Calculated minimum optical phonon frequency, effective electron mass and maximum zone-centre phonon frequency without LO shift of crystals of two elements

The table lists the minimum optical phonon frequency, effective electron mass and maximum zone-centre phonon frequency without LO shift of 10 crystals of two elements, calculated with LDA in CP2K.

```
crystal  structure  min. optical phonon at Γ (cm⁻¹)  electron mass (mₑ)  max. phonon at Γ, no LO shift (cm⁻¹)
MoS2           R3m                           294.72               0.587                                471.15
TiO2      I4_1/amd                           151.58               0.516                                650.01
Al4C3         R-3m                           173.56               0.341                                880.22
BP        wurtzite                           217.93               0.331                                823.88
SiGe        P2_1/m                            84.85               0.250                                495.67
InCl          Cmcm                            26.57               0.207                                142.28
InBr          Cmcm                            24.60               0.198                                107.94
SnO2        rutile                            94.59               0.180                                748.96
Sb2Se3        Pnma                            15.37               0.161                                215.27
Sn3N4        I-43d                            89.24               0.115                                733.40
```

- The largest effective electron mass belongs to MoS2, at 0.587 mₑ, and the smallest effective electron mass to Sn3N4, at 0.115 mₑ.
- Where the effective electron mass is larger, the minimum optical phonon frequency tends to be higher as well.
- The tendency does not hold for InBr against Sn3N4. With an effective electron mass of 0.198 mₑ against 0.115 mₑ, InBr still has a minimum optical phonon frequency of 24.60 cm⁻¹, which is lower than the 89.24 cm⁻¹ of Sn3N4.